The change in volume per atom, substitution energy and density of states near the Fermi level of mercury-doped crystals from calculations

This table gives calculated change in volume per atom, substitution energy and density of states near the Fermi level for 11 mercury-doped crystals. All values come from PBEsol calculations that we run in VASP.

```
crystal    crystal structure                      defect  change in volume (%)  substitution energy (eV)  DOS within 0.4 eV of the Fermi level (states/eV per atom)
InAuSb2                 P3m1  Hg-doped, cell of 36 atoms                 0.951                      -0.1                                                      0.540
AgInTe2                 R-3m  Hg-doped, cell of 28 atoms                -0.414                       0.6                                                      0.484
Al7Si                 P4/mmm  Hg-doped, cell of 64 atoms                 0.890                       0.2                                                      0.408
TiAl6Mo               P4/mmm  Hg-doped, cell of 32 atoms                 1.278                       1.0                                                      0.402
Al3Ga                   Cmmm  Hg-doped, cell of 32 atoms                 1.434                       0.4                                                      0.395
Al2Pt           antifluorite  Hg-doped, cell of 24 atoms                 1.778                       1.6                                                      0.385
Al10WMo                 P312  Hg-doped, cell of 36 atoms                 1.169                       1.3                                                      0.206
AlB2                  P6/mmm  Hg-doped, cell of 24 atoms                 5.327                       3.8                                                      0.150
LiCdC12               P6/mmm  Hg-doped, cell of 56 atoms                -0.221                      -0.6                                                      0.130
Al6GaSbP6                R3m  Hg-doped, cell of 42 atoms                 0.352                       0.8                                                      0.074
AlGa3PN3                P3m1  Hg-doped, cell of 32 atoms                 1.721                       2.1                                                      0.069
```

The substitution energy ranges from -0.6 eV for Hg-doped LiCdC12 up to 3.8 eV for Hg-doped AlB2. The substitution energy and the change in volume per atom mostly rise together: a higher substitution energy usually comes with a larger change in volume per atom. The trend breaks for Hg-doped AgInTe2 and Hg-doped InAuSb2. Although the substitution energy of Hg-doped AgInTe2 is higher (0.6 eV, compared with -0.1 eV for Hg-doped InAuSb2), the change in volume per atom of Hg-doped AgInTe2 is smaller (-0.414 %, compared with 0.951 %). If we split the table, the 8 crystals that contain aluminium reach a mean substitution energy of 1.4 eV, and the rest reach 0.0 eV. I treat the defects as neutral and give their energies for atoms exchanged with the pure elements.